This table contains 8 crystals that contain sulfur. Their Debye temperature and longitudinal speed of sound were computed with PET-OMAD-S in UPET 0.3.1.

| crystal | structure | elastic Debye temperature (K) | longitudinal speed of sound (km/s) |
|---|---|---|---|
| BeAg2SiS4 | C2 | 242 | 4.45 |
| Zn5Hg3S8 | Pm | 248 | 4.18 |
| Cu3AgGe2S6 | P1 | 288 | 4.84 |
| Mg2Zn2CdS5 | I-4m2 | 302 | 5.19 |
| ZnS | P6_3mc | 354 | 5.38 |
| YScS2 | P4/mmm | 408 | 6.07 |
| SrCa3S4 | Pm-3m | 410 | 6.00 |
| MgS | NiAs type | 506 | 6.80 |

A higher Debye temperature is in general accompanied by a higher longitudinal speed of sound. An exception is formed by Zn5Hg3S8 and BeAg2SiS4: Zn5Hg3S8 has the higher Debye temperature (248 K against 242 K), yet its longitudinal speed of sound is lower (4.18 km/s against 4.45 km/s). The longitudinal speed of sound ranges from 4.18 km/s for Zn5Hg3S8 to 6.80 km/s for MgS.